# Calculated maximum atomic spin moments for crystals that contain aluminium

We use Quantum ESPRESSO to calculate, with PBE+D2, the maximum atomic spin moments of 8 crystals that contain aluminium. The table collects the results. Before these calculations, we relax the crystal structures with PBE. We obtain the mean atomic mass from the formula alone, not from the calculations.

\begin{tabular}{lrr}
\hline
crystal & max. spin moment of an atom (μB) & mean atomic mass (u) \\
\hline
AlFeF5 (Immm) & 3.3 & 25.40 \\
AlGaFe2F10 (C2/m) & 3.3 & 28.46 \\
MnAlInNi (P4mm) & 2.8 & 63.86 \\
MnAl2Ni (P4/mmm) & 2.2 & 41.90 \\
AlCoNi (P3m1) & 1.4 & 48.20 \\
AlCoCu (P3m1) & 1.3 & 49.82 \\
AlCoAg (P3m1) & 1.3 & 64.59 \\
AlCoCu (Pm) & 1.1 & 49.82 \\
\hline
\end{tabular}

Where the mean atomic mass is higher, the maximum atomic spin moment tends to be smaller. The tendency fails for MnAlInNi against AlCoNi: the mean atomic mass of MnAlInNi is higher (63.86 u versus 48.20 u), and still its maximum atomic spin moment is larger (2.8 μB versus 1.4 μB).